### Density, bulk modulus and elastic constant C33 of crystals of space group P3m1

This page collects calculated values of density, bulk modulus and elastic constant C33 for 8 crystals of space group P3m1. All calculations were carried out in tblite with GFN1-xTB.

```json
[
  {"crystal": "Si7Ge2Sn7", "density (g/cm³)": 4.5, "bulk modulus (GPa)": 53.7, "C33 (GPa)": 116.9},
  {"crystal": "Si4Ge3Sn5", "density (g/cm³)": 4.7, "bulk modulus (GPa)": 60.9, "C33 (GPa)": 120.1},
  {"crystal": "Al2GaP3", "density (g/cm³)": 2.8, "bulk modulus (GPa)": 65.9, "C33 (GPa)": 127.2},
  {"crystal": "Si5Ge6Sn", "density (g/cm³)": 4.0, "bulk modulus (GPa)": 72.2, "C33 (GPa)": 134.3},
  {"crystal": "AlGa3SbP3", "density (g/cm³)": 4.0, "bulk modulus (GPa)": 68.5, "C33 (GPa)": 144.1},
  {"crystal": "Si8Ge3Sn", "density (g/cm³)": 3.3, "bulk modulus (GPa)": 75.3, "C33 (GPa)": 144.9},
  {"crystal": "Si4SnC3", "density (g/cm³)": 4.0, "bulk modulus (GPa)": 136.7, "C33 (GPa)": 281.7},
  {"crystal": "Si4GeSnC4", "density (g/cm³)": 4.4, "bulk modulus (GPa)": 154.0, "C33 (GPa)": 334.8}
]
```

- Crystals with a higher bulk modulus tend to have a higher elastic constant C33 as well, although the trend is not without exceptions.
- Si5Ge6Sn and AlGa3SbP3 run counter to this tendency. Si5Ge6Sn has the higher bulk modulus of the two, 72.2 GPa against 68.5 GPa, but a lower elastic constant C33, 134.3 GPa against 144.1 GPa.
- The bulk moduli range from 53.7 GPa for Si7Ge2Sn7 to 154.0 GPa for Si4GeSnC4.